Surface energy, work function, maximum atomic spin moment and mean nearest-neighbour distance of films with (001) faces that contain nickel

The table lists surface energy, work function, maximum atomic spin moment and mean nearest-neighbour distance for 6 films with (001) faces that contain nickel, calculated with PBE in VASP.

| crystal | crystal structure | film | surface energy (J/m²) | work function (eV) | max. spin moment of an atom (μB) | mean nearest-neighbour distance (Å) |
|---|---|---|---|---|---|---|
| Ni3Pd2(001) | C2/m | 5.5 Å | 1.81 | 4.74 | 0.88 | 2.444 |
| FeNi(001) | P2/m | 22.6 Å | 1.97 | 4.85 | 2.81 | 2.488 |
| FeCoNi(001) | P2/m | 18.4 Å | 2.04 | 4.93 | 2.79 | 2.480 |
| Ni2Cu3(001) | Immm | 19.0 Å | 2.30 | 4.52 | 0.39 | 2.474 |
| Fe2Ni(001) | I4/mmm | 5.6 Å | 2.48 | 4.66 | 2.81 | 2.489 |
| Fe2Co2Ni(001) | C2/m | 5.5 Å | 2.58 | 4.12 | 2.87 | 2.447 |

In most cases, the larger the work function, the lower the surface energy. FeCoNi(001) and Ni3Pd2(001) depart from this. The work function of FeCoNi(001) is larger (4.93 eV against 4.74 eV), but its surface energy is higher (2.04 J/m² against 1.81 J/m²).